## Crystals of space group R-3m that contain iridium compared by maximum zone-centre phonon frequency without LO shift, elastic constant C13 and density

For 9 crystals of space group R-3m that contain iridium, the table gives maximum zone-centre phonon frequency without LO shift, elastic constant C13 and density. The values come from PET-OMat-S calculations that I run in UPET. Unlike the other columns, the mean atomic mass follows directly from the formula.

| crystal | max. phonon at Γ, no LO shift (cm⁻¹) | mean atomic mass (u) | C13 (GPa) | density (g/cm³) |
|---|---|---|---|---|
| Cu5Ir | 245.32 | 84.99 | 23.63 | 10.6 |
| Y4MgScIr2 | 257.35 | 101.17 | 59.21 | 7.4 |
| AuIrSe2 | 267.08 | 136.78 | 70.64 | 9.9 |
| Co2NiIr | 262.98 | 92.19 | 94.73 | 12.6 |
| Al2Cu3Ir3 | 317.69 | 102.66 | 98.32 | 12.3 |
| NiIrSi4 | 388.82 | 60.54 | 137.41 | 6.9 |
| AlNi2PtIr4 | 407.90 | 138.54 | 150.22 | 16.8 |
| CrFeIr4Ge2 | 288.46 | 127.75 | 150.87 | 14.7 |
| Be2AlGaIr4 | 375.44 | 110.45 | 169.90 | 14.6 |

I see a tendency for the maximum zone-centre phonon frequency without LO shift to be higher in crystals whose elastic constant C13 is higher. Against this tendency, CrFeIr4Ge2 has a higher elastic constant C13 than NiIrSi4 (150.87 GPa against 137.41 GPa) and yet a lower maximum zone-centre phonon frequency without LO shift (288.46 cm⁻¹ against 388.82 cm⁻¹). AlNi2PtIr4 and CrFeIr4Ge2 have nearly the same elastic constant C13, 150.22 GPa and 150.87 GPa, but their maximum zone-centre phonon frequency without LO shift differs clearly: 407.90 cm⁻¹ against 288.46 cm⁻¹.